**Crystals of two elements, with elastic constant C12 and volume per atom**

Calculated elastic constant C12 and volume per atom are tabulated for 9 crystals of two elements. Calculations were done with SevenNet-0 in SevenNet.

| crystal | structure | C12 (GPa) | volume per atom (Å³) |
|---|---|---|---|
| Hf6In5 | P6_3/mmc | 77 | 22.819 |
| In2Cd | antifluorite | 37 | 28.433 |
| ZnCu | CsCl type | 115 | 12.977 |
| NbZn3 | Cu3Au type | 111 | 15.376 |
| Ag5Hg4 | I4/mmm | 64 | 20.440 |
| MnCo3 | Cu3Au type | 88 | 10.517 |
| CrAu3 | Cu3Au type | 110 | 17.449 |
| Ge3Sn5 | P-43m | 34 | 31.776 |
| CoGe | P2_13 | 143 | 12.580 |

CoGe has the highest elastic constant C12 in the table, at 143 GPa. Ge3Sn5 has the lowest, at 34 GPa. Where the volume per atom is larger, the elastic constant C12 is usually lower. The trend is not followed by ZnCu and MnCo3. The volume per atom of ZnCu is larger (12.977 Å³, against 10.517 Å³ for MnCo3), while the elastic constant C12 of ZnCu, at 115 GPa, is higher than the 88 GPa of MnCo3.